### Calculated defect formation energy, outward shift of the neighbours and maximum shift of a host atom of silicon vacancies in crystals that contain germanium

We calculated the defect formation energy, outward shift of the neighbours and maximum shift of a host atom of 12 silicon vacancies in crystals that contain germanium. The method was LDA, and the program was CP2K. The results are in the table.

```
crystal   crystal structure                                                                                         defect  defect formation energy (eV)  mean outward shift of neighbours (Å)  max. shift of a host atom (Å)
Si2GeC               P6_3mc                                                     Si vacancy (3-fold site), cell of 31 atoms                          −0.4                                   0.1                          1.869
SiGe7                    R3                                                                   Si vacancy, cell of 31 atoms                           1.0                                  −0.4                          1.113
SiGeSn                 P3m1                                           Si vacancy (next to 3 Si and 1 Sn), cell of 23 atoms                           1.6                                  −0.5                          1.967
Si5Ge3                 P3m1                                                     Si vacancy (site 5 of 5), cell of 31 atoms                           2.6                                  −0.6                          1.995
Si3Ge                  P3m1                                           Si vacancy (next to 3 Ge and 1 Si), cell of 35 atoms                           2.6                                  −0.2                          0.221
Si6Ge7Sn                 R3                                                     Si vacancy (site 1 of 2), cell of 27 atoms                           2.8                                  −0.3                          0.497
Si3Ge4Sn               P3m1                                                     Si vacancy (site 1 of 3), cell of 31 atoms                           2.9                                  −0.1                          0.454
Si2GeSn                Pmm2  Si vacancy (next to 2 Ge and 2 Si), +1.5% biaxial strain in the (001) plane, cell of 31 atoms                           2.9                                  −0.2                          0.398
SiGe                   Imm2                                           Si vacancy (next to 2 Ge and 2 Si), cell of 29 atoms                           3.3                                  −0.3                          0.347
Si2Ge                  P3m1                                                     Si vacancy (site 6 of 8), cell of 35 atoms                           3.3                                  −0.2                          0.427
Si7Ge3                   C2                                                     Si vacancy (site 3 of 4), cell of 39 atoms                           3.4                                  −0.3                          0.352
Si14GeSn              P-42m                                                     Si vacancy (site 5 of 5), cell of 31 atoms                           3.7                                  −0.1                          0.162
```

The Si vacancy in Si14GeSn had the highest defect formation energy in the table, 3.7 eV. The Si vacancy in Si2GeC had the lowest, −0.4 eV. A larger maximum shift of a host atom generally went with a lower defect formation energy. This was a tendency, not a strict rule. The Si vacancy in Si2Ge went against this. Its maximum shift of a host atom was larger than that of the Si vacancy in Si3Ge (0.427 Å against 0.221 Å). Yet its defect formation energy was higher: 3.3 eV against 2.6 eV.